**A comparison of substitution energy and change in volume per atom for oxygen-doped crystals**

In the following table I have gathered the substitution energy and change in volume per atom of 9 oxygen-doped crystals, which were obtained from MACE-MPA-0 calculations carried out in MACE.

```
crystal     crystal structure                     defect  substitution energy (eV)  change in volume (%)
HfGe2N4                    Cc  O-doped, cell of 28 atoms                      -2.0                  2.73
Nb4N3                  I4/mmm  O-doped, cell of 35 atoms                      -0.5                  0.51
ZrNb3C4                  R-3m  O-doped, cell of 32 atoms                      -2.5                  0.21
TaNbN2                   Pmm2  O-doped, cell of 24 atoms                      -0.5                  0.18
Ti2N                 I4_1/amd  O-doped, cell of 30 atoms                      -1.3                 -0.13
Hf2SnC               P6_3/mmc  O-doped, cell of 32 atoms                      -2.3                 -0.20
Sc5InN6                  Cmmm  O-doped, cell of 24 atoms                      -3.2                 -0.37
ScAl2GaAs4             I4/mmm  O-doped, cell of 32 atoms                      -3.6                 -0.39
Sr2BBrN2                 R-3m  O-doped, cell of 24 atoms                       0.5                 -3.47
```

The substitution energy ranges from -3.6 eV for O-doped ScAl2GaAs4, which has the lowest substitution energy, up to 0.5 eV for O-doped Sr2BBrN2, which has the highest substitution energy. Comparing the change in volume per atom with the substitution energy, no clear relation between the two can be seen for these crystals. If the table is split into the 6 crystals that contain nitrogen and the others, the mean substitution energy is -1.2 eV for the first group and -2.8 eV for the second. Here the defects are neutral, with energies calculated for the exchange of atoms with the pure elements.